Below are the maximum gap near the Fermi level and maximum atomic spin moment of 7 point defects in crystals that contain chlorine. These were computed, not measured. We used LDA as run in VASP. A prior relaxation with PBE supplied the crystal structures.

```
crystal    crystal structure                             defect  max. gap near the Fermi level (eV)  max. spin moment of an atom (μB)
LuBi2ClO4             P4/mmm                           12.5% Ti                                 1.7                              0.61
NaScCl4                 Pbcn         Se-doped, cell of 24 atoms                                 2.1                              0.48
Li3BrCl2                P3m1          S-doped, cell of 48 atoms                                 3.9                              0.45
Cs2PtCl6               Fm-3m         Te-doped, cell of 36 atoms                                 0.6                              0.44
LiCl                wurtzite         Te-doped, cell of 48 atoms                                 3.5                              0.41
CsRbCl2O6                R3m         Te-doped, cell of 30 atoms                                 4.0                              0.19
AlCl3                      –  Cd-doped, sheet, cell of 32 atoms                                 4.6                              0.08
```

LuBi2ClO4 with 12.5% Ti had the largest maximum atomic spin moment in the table, 0.61 μB. Cd-doped AlCl3 had the smallest, 0.08 μB. We saw a tendency in the table. Where the maximum gap near the Fermi level was larger, the maximum atomic spin moment was mostly smaller. The tendency failed for Se-doped NaScCl4 and Te-doped Cs2PtCl6. Se-doped NaScCl4 had a larger maximum gap near the Fermi level (2.1 eV against 0.6 eV). But its maximum atomic spin moment of 0.48 μB was larger than the 0.44 μB of Te-doped Cs2PtCl6.